**Progress table: volume per atom and Young's modulus of crystals that contain oxygen**

So far I have finished 14 crystals that contain oxygen. The table shows their volume per atom and Young's modulus, all calculated with r2SCAN+rVV10 in the unnamed plane-wave code.

```
crystal,volume per atom (Å³),Young's modulus (GPa)
Ba4TaNbAl2O12 (I4/mmm),12.754,290.1
ZnBe3O4 (I-42m),7.877,289.9
AlInO3 (cubic perovskite),9.780,272.6
Ba2NbAlO6 (Fm-3m),12.573,271.9
MgZnGe2O6 (R3),9.708,236.8
Ba2TiPbO6 (Fm-3m),13.991,231.9
La2Zr2O7 (Fd-3m),14.257,231.1
Be3HgO4 (I-42m),8.912,211.3
ZnO (zinc blende),11.690,108.4
InAgO2 (R-3m),14.572,83.7
Pb3BPO3 (P6_3/mmc),17.958,68.2
ZnGe2SnO5 (P3m1),14.581,46.3
SnO (Pmn2_1),19.030,36.5
AgAu3O2 (R-3m),17.444,19.2
```

Ba4TaNbAl2O12 comes out with the highest Young's modulus in the table, 290.1 GPa, while the lowest Young's modulus, 19.2 GPa, belongs to AgAu3O2. As far as I can see, the volume per atom tends to run against the Young's modulus: where the Young's modulus is higher, the volume per atom is usually smaller. I note an exception in Ba4TaNbAl2O12 compared with Be3HgO4: its Young's modulus is higher (290.1 GPa versus 211.3 GPa), while its volume per atom is larger (12.754 Å³ versus 8.912 Å³).